### Crystals that contain selenium: Poisson's ratio and maximum zone-centre phonon frequency without LO shift

Below you will find 12 crystals that contain selenium. Their Poisson's ratio and maximum zone-centre phonon frequency without LO shift were computed with PET-OMAD-S in UPET. We list the mean atomic mass for reference. It is obtained from the formula alone.

```
crystal      structure  mean atomic mass (u)  Poisson's ratio  max. phonon at Γ, no LO shift (cm⁻¹)
GeSeS               C2                    61           0.2346                                327.79
Pb3SeS2         I4/mmm                   127           0.2984                                176.65
Zn4TeSe2S           Cm                    72           0.3018                                298.90
Zn3HgSe4          P3m1                    89           0.3252                                231.30
Zn2Cd3Se2S3        R3m                    72           0.3476                                324.51
Mg5ZnSeS5           P2                    36           0.3560                                372.28
ZnHg3Se4          P3m1                   123           0.3643                                212.14
InCd2AgSe4       I-42m                    95           0.3667                                201.20
Mg5Se2S3         I-4m2                    38           0.3679                                373.88
Mg6Cd2SeS7          Cm                    42           0.3709                                373.25
Cd2HgSeS2         Imm2                    95           0.3786                                277.37
PtPbTeSe           R3m                   152           0.3960                                173.38
```

Mg5Se2S3 comes out on top in maximum zone-centre phonon frequency without LO shift, at 373.88 cm⁻¹, while PtPbTeSe sits at the bottom with 173.38 cm⁻¹. If you compare pairs of crystals, the one with the higher maximum zone-centre phonon frequency without LO shift mostly has the lower mean atomic mass.

Not every pair follows this. For ZnHg3Se4 the maximum zone-centre phonon frequency without LO shift is 212.14 cm⁻¹ and the mean atomic mass is 123 u. For InCd2AgSe4 they are 201.20 cm⁻¹ and 95 u. So the higher maximum zone-centre phonon frequency without LO shift here comes with the higher mean atomic mass. Averaged over the 3 crystals that contain magnesium, the maximum zone-centre phonon frequency without LO shift is 373.14 cm⁻¹, compared with 247.03 cm⁻¹ for the rest.